Computed values of density, formation energy and mean nearest-neighbour distance: crystals that contain cadmium

Listed below are 8 crystals that contain cadmium with their density, formation energy and mean nearest-neighbour distance, as obtained from PET-OMat-S calculations in UPET. The mean atomic mass follows directly from the formula of each crystal and is not a result of the calculations.

```json
[
  {"crystal": "Cd2SeS (R-3m)", "mean atomic mass (u)": 84, "density (g/cm³)": 6.261, "formation energy (eV/atom)": -0.4890, "mean nearest-neighbour distance (Å)": 2.7954},
  {"crystal": "ScCd3 (P6_3/mmc)", "mean atomic mass (u)": 96, "density (g/cm³)": 7.301, "formation energy (eV/atom)": -0.2344, "mean nearest-neighbour distance (Å)": 3.0744},
  {"crystal": "Ba3Cd2As4 (C2/m)", "mean atomic mass (u)": 104, "density (g/cm³)": 5.626, "formation energy (eV/atom)": -0.8385, "mean nearest-neighbour distance (Å)": 2.9287},
  {"crystal": "BeCd2HgSe4 (Pmm2)", "mean atomic mass (u)": 94, "density (g/cm³)": 5.896, "formation energy (eV/atom)": -0.5123, "mean nearest-neighbour distance (Å)": 2.4753},
  {"crystal": "SmCd (CsCl type)", "mean atomic mass (u)": 131, "density (g/cm³)": 7.854, "formation energy (eV/atom)": -0.3361, "mean nearest-neighbour distance (Å)": 3.3046},
  {"crystal": "MgCdTeS (R3m)", "mean atomic mass (u)": 74, "density (g/cm³)": 4.167, "formation energy (eV/atom)": -0.8169, "mean nearest-neighbour distance (Å)": 2.6282},
  {"crystal": "SrCd2P2 (P-3m1)", "mean atomic mass (u)": 75, "density (g/cm³)": 5.103, "formation energy (eV/atom)": -0.6043, "mean nearest-neighbour distance (Å)": 2.7570},
  {"crystal": "Zn2Cd3S5 (Cm)", "mean atomic mass (u)": 63, "density (g/cm³)": 4.423, "formation energy (eV/atom)": -0.7019, "mean nearest-neighbour distance (Å)": 2.4435}
]
```

Across the table, the formation energy ranges from −0.8385 eV/atom for Ba3Cd2As4 to −0.2344 eV/atom for ScCd3. Where the formation energy is higher, the density is mostly higher as well. Against the trend, Zn2Cd3S5, although its formation energy (−0.7019 eV/atom) is higher than that of Ba3Cd2As4 (−0.8385 eV/atom), has a density of 4.423 g/cm³, which is lower than the 5.626 g/cm³ of Ba3Cd2As4.